**Comparing density of states near the Fermi level and maximum atomic spin moment across crystals of two elements**

This table lists the density of states near the Fermi level and maximum atomic spin moment of 11 crystals of two elements. The values were calculated with PBE in PySCF.

```
crystal             DOS within 0.2 eV of the Fermi level (states/eV per atom)  max. spin moment of an atom (μB)
NdO (zinc blende)                                                        5.85                              4.10
FePt3 (Cu3Au type)                                                       0.99                              3.46
ErH2 (fluorite)                                                          0.29                              2.93
PrHg2 (P6/mmm)                                                           3.34                              2.71
ErSb (rock salt)                                                         4.07                              2.71
Fe3Pb (Fm-3m)                                                            1.05                              2.70
AlFe3 (Fm-3m)                                                            0.97                              2.42
ErS (zinc blende)                                                        8.08                              1.99
VO2 (rutile)                                                             0.50                              1.20
NiPt (WC type)                                                           1.74                              0.81
NiPt3 (Cu3Au type)                                                       1.61                              0.78
```

The table spans values of the density of states near the Fermi level from 0.29 states/eV per atom to 8.08 states/eV per atom. The top value is found for ErS. The bottom value is found for ErH2. The maximum atomic spin moment does not show a clear connection to the density of states near the Fermi level here.